### Computed distance to the site's neighbours, substitution energy and change in volume per atom across point defects in crystals that contain titanium

Calculations with SevenNet-0 in SevenNet give the distance to the site's neighbours, substitution energy and change in volume per atom shown here. The set holds 16 point defects in crystals that contain titanium.

| crystal | crystal structure | defect | mean distance to neighbours (Å) | substitution energy (eV) | change in volume (%) |
|---|---|---|---|---|---|
| TiTaAl6 | Cmmm | In-doped, cell of 32 atoms | 2.905 | 0.88 | 1.4 |
| SrTiO3 | cubic perovskite | Pb-doped, cell of 35 atoms | 2.818 | 4.25 | 0.3 |
| TiGaCu6 | P4/mmm | Hg-doped, cell of 32 atoms | 2.702 | 1.14 | 2.1 |
| TiAlCu2 | Heusler | Ag-doped, cell of 32 atoms | 2.701 | 0.60 | 1.5 |
| TiNbRu2 | Heusler | Fe-doped, cell of 32 atoms | 2.621 | 0.54 | -0.7 |
| Zr3TiO8 | I-42m | Cl-doped, cell of 24 atoms | 2.590 | 3.35 | 7.7 |
| ZrHf2TiN4 | I4/mmm | Se-doped, cell of 32 atoms | 2.461 | 4.00 | 4.1 |
| HfTiC2 | P4/mmm | F-doped, cell of 32 atoms | 2.400 | -3.80 | 0.1 |
| Zr2Ti2CN3 | R-3m | F-doped, cell of 32 atoms | 2.389 | -0.42 | 1.3 |
| ZrHf2TiO8 | I-4 | Bi-doped, cell of 24 atoms | 2.360 | 7.75 | 4.9 |
| HfTiN2 | P4/mmm | O-doped, cell of 32 atoms | 2.303 | -1.23 | 0.3 |
| Hf2Ti2C3N | R-3m | Nb-doped, cell of 32 atoms | 2.235 | 0.38 | 0.6 |
| Ti3Al2Mo3C4 | P3m1 | Nb-doped, cell of 48 atoms | 2.149 | -0.40 | 0.2 |
| TiO2 | I4_1/amd | F-doped, +2.4% biaxial strain in the (001) plane, cell of 30 atoms | 2.144 | -0.57 | 0.3 |
| TiSiC2 | P3m1 | N-doped, cell of 48 atoms | 1.987 | -3.34 | -0.5 |
| TiSi4C5 | R3m | N-doped, cell of 40 atoms | 1.912 | -1.55 | -0.5 |

Cl-doped Zr3TiO8 has the largest change in volume per atom in the table, at 7.7 %. Fe-doped TiNbRu2 has the smallest change in volume per atom, at -0.7 %. There is a tendency here. Crystals with a higher substitution energy mostly show a larger change in volume per atom too. One exception is Pb-doped SrTiO3 compared with Ag-doped TiAlCu2. The substitution energy of Pb-doped SrTiO3 is higher (4.25 eV against 0.60 eV). Its change in volume per atom, 0.3 %, is still smaller than the 1.5 % of Ag-doped TiAlCu2. The 4 crystals that contain zirconium have a mean change in volume per atom of 4.5 %. The others average 0.4 %.